Films with (110) faces: net spin moment per atom and work function

The table lists the net spin moment per atom and work function of 16 films with (110) faces, calculated with PBE in VASP. Before these calculations, the structures were relaxed with a different method, PBEsol.

| crystal | crystal structure | film | net moment per atom (μB) | work function (eV) |
|---|---|---|---|---|
| Ti5Al3Cu2(110) | – | 10 Å, Cu at the surface | 0.29 | 3.55 |
| Ta2Fe(110) | – | 14 Å, Fe at the surface | 0.70 | 4.02 |
| MnFe2Ni2(110) | – | 8 Å, Mn at the surface | 2.07 | 4.24 |
| MnRh(110) | CsCl type | 12.7 Å | 2.06 | 4.45 |
| Al2CoAg(110) | P4mm | 9.0 Å | 0.11 | 4.47 |
| CoRu2Sn(110) | Heusler | 4.3 Å | 0.64 | 4.54 |
| AlFe2Rh(110) | – | 8 Å, Rh at the surface | 1.42 | 4.59 |
| Fe2CoPd(110) | P4/mmm | 7.6 Å | 1.96 | 4.66 |
| MnFe2Co(110) | P4/mmm | 5.9 Å | 2.23 | 4.71 |
| FeRh(110) | CsCl type | 12.6 Å | 2.10 | 4.79 |
| Fe(110) | bcc | 9.9 Å | 2.30 | 4.82 |
| NiPd(110) | P4/mmm | 9.4 Å | 0.56 | 4.96 |
| FePt(110) | P4/mmm | 3.8 Å | 1.78 | 5.00 |
| Ni3Pd(110) | – | 8 Å, Pd at the surface | 0.61 | 5.06 |
| AlCoPtIr(110) | – | 8 Å, Pt at the surface | 0.36 | 5.46 |
| Mg5Ni2O7(110) | – | 10 Å, Ni at the surface | 0.29 | 5.58 |

The net spin moment per atom ranges from 0.11 μB for Al2CoAg(110) to 2.30 μB for Fe(110). The net spin moment per atom does not follow the work function in any clear way for these crystals. A similar work function does not guarantee a similar net spin moment per atom. NiPd(110) (4.96 eV) and FePt(110) (5.00 eV) are close in work function, yet their net spin moment per atom is 0.56 μB and 1.78 μB.